### Point defects in crystals that contain tin, change in volume per atom and distance to the site's neighbours

This entry collects change in volume per atom and distance to the site's neighbours of 13 point defects in crystals that contain tin. We calculated everything with GFN1-xTB, using tblite 0.8.0.

```
crystal    crystal structure                      defect  change in volume (%)  mean distance to neighbours (Å)
Si3Ge2Sn                P3m1                    16.7% Pb                 0.663                           2.6785
Si2Ge13Sn               P3m1                    2.56% In                -0.066                           2.6993
Si3Sn                   P3m1  Bi-doped, cell of 36 atoms                 0.842                           2.6700
Si7Sn                   Amm2  Bi-doped, cell of 32 atoms                 0.551                           2.6698
Ge4Sn                   C2/m                     4.17% P                -0.513                           2.5160
Ge5Sn3                  P3m1                    16.7% In                -1.010                           2.6779
Si5GeSn2                Cmm2  Ga-doped, cell of 32 atoms                 0.410                           2.6208
GeSn                   P-3m1                       25% P                -2.241                           2.4984
Si4Sn                   R-3m   P-doped, cell of 30 atoms                -1.032                           2.4270
Si2Ge3Sn                P3m1                    8.33% Sb                 0.963                           2.6934
Si6SnC                   R3m  Sb-doped, cell of 32 atoms                 4.142                           2.7201
SiGe4Sn                 P3m1  As-doped, cell of 24 atoms                -0.595                           2.5959
Si7Sn3                 I-4m2                    16.7% Al                -3.776                           2.5181
```

Sb-doped Si6SnC comes out with the largest distance to the site's neighbours, 2.7201 Å. The smallest distance to the site's neighbours belongs to P-doped Si4Sn, at 2.4270 Å. In most cases the crystal with the larger distance to the site's neighbours also has the larger change in volume per atom. Compare Si2Ge13Sn with 2.56% In with Bi-doped Si3Sn: distance to the site's neighbours is 2.6993 Å and 2.6700 Å, change in volume per atom is -0.066 % and 0.842 %. So Si2Ge13Sn with 2.56% In has the larger distance to the site's neighbours but the smaller change in volume per atom.